For 15 crystals of space group P3m1, PBEsol calculations in VASP yield the elastic constant C33, formation energy and mean nearest-neighbour distance shown in the table.

```
crystal,C33 (GPa),formation energy (eV/atom),mean nearest-neighbour distance (Å)
Si2GeC3,509,-0.05,1.90
TiMoN,443,-1.00,2.07
NbMoN,431,-0.61,2.11
Al3AsN2,267,-0.78,1.99
Ga2CO,216,-0.50,1.97
La2LuYO6,152,-3.57,2.28
Zn2HgS3,132,-0.57,2.37
In4AsP3,124,-0.19,2.56
YAlP2,105,-0.67,2.45
Al3GaIn2Sb6,100,-0.07,2.69
ZnCd5Se3S3,97,-0.60,2.52
GaInBi2,76,0.09,2.79
Cd5HgTe6,71,-0.33,2.81
MgHg2Te2S,70,-0.39,2.64
CaGaSiH,70,-0.43,2.07
```

- With an elastic constant C33 of 71 GPa for Cd5HgTe6 and 70 GPa for CaGaSiH, the two match closely, yet their mean nearest-neighbour distances differ clearly: 2.81 Å against 2.07 Å.
- Crystals with a higher elastic constant C33 mostly have a smaller mean nearest-neighbour distance.
- The trend fails for In4AsP3 against CaGaSiH: In4AsP3 leads in elastic constant C33 (124 GPa against 70 GPa), but its mean nearest-neighbour distance is larger (2.56 Å against 2.07 Å).